For 17 crystals that contain indium I calculated the formation energy, Fermi velocity and density of states near the Fermi level with r2SCAN, running the calculations in VASP. The table lists the results. Unlike the other columns, the mean atomic mass needs no calculation beyond the formula.

| crystal | structure | formation energy (eV/atom) | mean Fermi velocity (×10⁵ m/s) | mean atomic mass (u) | DOS within 0.2 eV of the Fermi level (states/eV per atom) |
|---|---|---|---|---|---|
| InCuAu2 | Heusler | -0.1002 | 13.937 | 143 | 0.252 |
| AlInPt | half-Heusler | -0.6997 | 11.334 | 112 | 0.365 |
| Li2InCd | F-43m | -0.3625 | 11.331 | 60 | 0.247 |
| InCuAg2 | P-6m2 | 0.1333 | 11.121 | 99 | 0.255 |
| In2Tl | P6/mmm | 0.0155 | 10.555 | 145 | 0.479 |
| LiIn2Ir | Heusler | -0.4247 | 9.374 | 107 | 0.349 |
| InCuGe | half-Heusler | 0.2150 | 9.185 | 84 | 0.226 |
| In2Ir | antifluorite | -0.2888 | 8.597 | 141 | 0.473 |
| In2TeSe | R-3m | -0.4527 | 7.828 | 109 | 0.483 |
| InNiBi | half-Heusler | -0.0390 | 7.799 | 127 | 0.394 |
| In2TeS | R-3m | -0.4256 | 7.054 | 97 | 0.491 |
| GaInP2 | R-3m | -0.0388 | 6.937 | 62 | 0.509 |
| InSnTe2 | P4/mmm | -0.3139 | 6.329 | 122 | 0.392 |
| AlInAs2 | P-3m1 | -0.1800 | 6.137 | 73 | 0.323 |
| InIrP | half-Heusler | -0.0435 | 5.896 | 113 | 0.503 |
| Ca3In | Fm-3m | -0.2750 | 4.186 | 59 | 0.668 |
| TiIn2Ag | P3m1 | 0.0959 | 2.874 | 96 | 0.682 |

In this table TiIn2Ag reaches the highest density of states near the Fermi level, 0.682 states/eV per atom, while InCuGe has the lowest density of states near the Fermi level, 0.226 states/eV per atom. On the whole, a higher density of states near the Fermi level goes with a lower Fermi velocity in this table.

Compare In2Tl with AlInAs2. With 0.479 states/eV per atom against 0.323 states/eV per atom, In2Tl has a higher density of states near the Fermi level, yet its Fermi velocity of 10.555 ×10⁵ m/s is higher than the 6.137 ×10⁵ m/s of AlInAs2. AlInPt is a further exception when compared with InCuGe. Its density of states near the Fermi level of 0.365 states/eV per atom is higher than the 0.226 states/eV per atom of InCuGe, and still its Fermi velocity of 11.334 ×10⁵ m/s is higher than the 9.185 ×10⁵ m/s of InCuGe. For the 3 crystals that contain copper, the density of states near the Fermi level averages 0.244 states/eV per atom, against 0.454 states/eV per atom for the remaining ones.